Here we compare 12 films with (11-20) faces. For each one the table gives the band gap, surface energy, ionisation energy and electron affinity. The values come from PBE calculations in VASP.

| crystal | crystal structure | film | band gap (eV) | surface energy (J/m²) | ionisation energy (eV) | electron affinity (eV) |
|---|---|---|---|---|---|---|
| Ca2HN(11-20) | P-3m1 | 7.0 Å | 0.79 | 0.892 | 2.4 | 1.589 |
| SrGa2H2(11-20) | P-3m1 | 4.4 Å | 0.31 | 0.760 | 3.5 | 3.181 |
| SrCuP(11-20) | P6_3/mmc | 6.2 Å | 0.38 | 0.932 | 3.7 | 3.331 |
| CaZn2Sb2(11-20) | P-3m1 | 4.5 Å | 1.28 | 0.388 | 4.6 | 3.350 |
| CaGaGeH(11-20) | P3m1 | 4.2 Å | 0.56 | 0.720 | 4.1 | 3.507 |
| GaAlAs2(11-20) | R3m | 4.1 Å | 1.74 | 0.506 | 5.4 | 3.684 |
| InAlSb2(11-20) | P3m1 | 9.1 Å | 1.03 | 0.356 | 4.9 | 3.851 |
| Ga3SbAs2(11-20) | P3m1 | 8.4 Å | 0.85 | 0.456 | 4.8 | 3.930 |
| ZnHg4S5(11-20) | R3m | 4.2 Å | 1.43 | 0.116 | 5.7 | 4.294 |
| InAlN2(11-20) | R3m | 8.3 Å | 0.73 | 1.346 | 5.1 | 4.360 |
| Ga2O3(11-20) | R-3 | 10.2 Å | 1.99 | 0.887 | 7.6 | 5.655 |
| TeO3(11-20) | R-3c | 12.6 Å | 0.18 | 1.010 | 8.6 | 8.409 |

The electron affinity and the ionisation energy tend to rise together. A larger electron affinity usually goes with a higher ionisation energy. An exception is Ga3SbAs2(11-20) against GaAlAs2(11-20): Ga3SbAs2(11-20) has the larger electron affinity of the two (3.930 eV against 3.684 eV), yet its ionisation energy of 4.8 eV is lower than that of GaAlAs2(11-20) (5.4 eV). The electron affinity ranges from 1.589 eV for Ca2HN(11-20) to 8.409 eV for TeO3(11-20).